### Crystals that contain oxygen, densities of states near the Fermi level

The numbers in this table are calculated, not measured: densities of states near the Fermi level for 8 crystals that contain oxygen, from PBEsol runs in GPAW 26.7.0. The structures used here were relaxed with r2SCAN first. Mean atomic mass comes straight from the formula, not from the calculations.

| crystal | mean atomic mass (u) | DOS within 0.2 eV of the Fermi level (states/eV per atom) |
|---|---|---|
| InFeO3 (R3c) | 43.73 | 0.551 |
| NbWO5 (I4mm) | 50.96 | 0.263 |
| NbO2 (rutile) | 41.63 | 0.498 |
| Ba2NbFeO6 (P4/mmm) | 51.94 | 0.256 |
| RuO2 (rutile) | 44.36 | 0.578 |
| TaFePb2O6 (Pmm2) | 74.72 | 0.222 |
| VWO5 (I4mm) | 44.97 | 0.306 |
| ZnCdO2 (P4/mmm) | 52.45 | 0.123 |

There is a general tendency for a higher mean atomic mass to come with a lower density of states near the Fermi level. Not every pair follows it. For RuO2 the mean atomic mass is 44.36 u and for NbO2 it is 41.63 u, but the density of states near the Fermi level of RuO2 (0.578 states/eV per atom) is higher than that of NbO2 (0.498 states/eV per atom). The density of states near the Fermi level of RuO2 is highest in the table at 0.578 states/eV per atom, while that of ZnCdO2 is lowest at 0.123 states/eV per atom.